# Computed maximum atomic spin moment and band gap on the k-point mesh for crystals of four elements

For 12 crystals of four elements, the maximum atomic spin moment and band gap on the k-point mesh were calculated with r2SCAN using VASP 6.6.1 and are given below. These calculations start from structures relaxed with PBE+U. Zero stands for any gap under 0.1 eV.

| crystal | max. spin moment of an atom (μB) | gap on the k-point mesh (eV) |
|---|---|---|
| MnCrFe2O6 (P2_1/m) | 4.0 | 0.00 |
| NiCuAgO2 (Pnma) | 0.9 | 0.00 |
| Co2PbSb3O8 (Ama2) | 2.9 | 0.00 |
| Sr2MnCr3O8 (P2_1) | 4.4 | 0.83 |
| LiV2AgF8 (Cmcm) | 1.9 | 1.27 |
| K3LuMn2O7 (P6_3/mmc) | 2.8 | 0.00 |
| Rb2CrI6O18 (P-1) | 2.1 | 0.39 |
| SrNiCO4 (Ccc2) | 1.6 | 1.64 |
| LiYCrO4 (P2_1/c) | 1.9 | 1.45 |
| CrPbBO4 (Pnma) | 2.9 | 2.31 |
| ScMnWO6 (C2/c) | 3.7 | 1.07 |
| Sr2VCu2O5 (Immm) | 1.5 | 0.00 |

The band gap on the k-point mesh varies without a discernible dependence on the maximum atomic spin moment.